## Crystals that contain antimony, calculated band gap and effective electron mass

For 9 crystals that contain antimony, band gap and effective electron mass were calculated with r2SCAN using VASP and are tabulated below.

| crystal | structure | band gap (eV) | electron mass (mₑ) |
|---|---|---|---|
| LiSbSe2 | Pmmn | 0.4 | 0.05 |
| Ga4GeSb2Te | Fmm2 | 0.4 | 0.03 |
| GaB5Sb2As4 | Cm | 0.5 | 0.35 |
| MgGeSbAs | P-4 | 0.9 | 0.10 |
| Ca6Sb2AsN | Fm-3m | 1.0 | 0.27 |
| CsLi2Sb | Heusler | 1.1 | 0.40 |
| Cs2AgSbCl6 | Fm-3m | 1.6 | 0.36 |
| Li2NbSbO6 | P4/m | 2.2 | 0.37 |
| ScSbO4 | Cmmm | 2.3 | 0.36 |

- Effective electron mass and band gap tend to rise together.
- The trend does not hold for CsLi2Sb and ScSbO4. CsLi2Sb has the larger effective electron mass, 0.40 mₑ against 0.36 mₑ, but its band gap is smaller, 1.1 eV against 2.3 eV.
- Of all entries, CsLi2Sb has the largest effective electron mass and Ga4GeSb2Te the smallest effective electron mass, at 0.40 mₑ and 0.03 mₑ.